# Calculated gap between filled and empty levels, change in volume per atom, distance to the site's neighbours and maximum atomic spin moment for nitrogen-doped crystals

Below are the gap between filled and empty levels, change in volume per atom, distance to the site's neighbours and maximum atomic spin moment of 7 nitrogen-doped crystals. All values were calculated with LDA using the unnamed code.

```
crystal    crystal structure                                                                defect  gap between filled and empty levels (eV)  change in volume (%)  mean distance to neighbours (Å)  max. spin moment of an atom (μB)
Cs2RbTaO8              I-42m                                             N-doped, cell of 24 atoms                                       1.1                   0.8                           1.3555                              0.31
ZrGeO4                  F222    N-doped, +1.5% biaxial strain in the (110) plane, cell of 30 atoms                                       0.2                   0.6                           1.9970                              0.38
ZrO2                P4_2/nmc                                             N-doped, cell of 24 atoms                                       0.0                   0.6                           2.4301                              0.48
LaYO3                  P-3m1                                             N-doped, cell of 30 atoms                                       0.1                   0.6                           2.2561                              0.50
SiO2                P4_2/mnm                                             N-doped, cell of 24 atoms                                       0.3                   0.9                           1.7862                              0.50
In2O3                   Pbcn                                             N-doped, cell of 40 atoms                                       0.3                   0.4                           2.2073                              0.55
La2O3                   C2/m  N-doped, −2.4% biaxial strain in the (10-10) plane, cell of 40 atoms                                       0.2                   0.3                           2.3877                              0.56
```

On the whole, the change in volume per atom goes down as the maximum atomic spin moment goes up, although some crystals may not fit the trend. Compare N-doped SiO2 with N-doped ZrGeO4. The maximum atomic spin moment is larger for N-doped SiO2 (0.50 μB against 0.38 μB), but the change in volume per atom of N-doped SiO2 is larger (0.9 % against 0.6 %).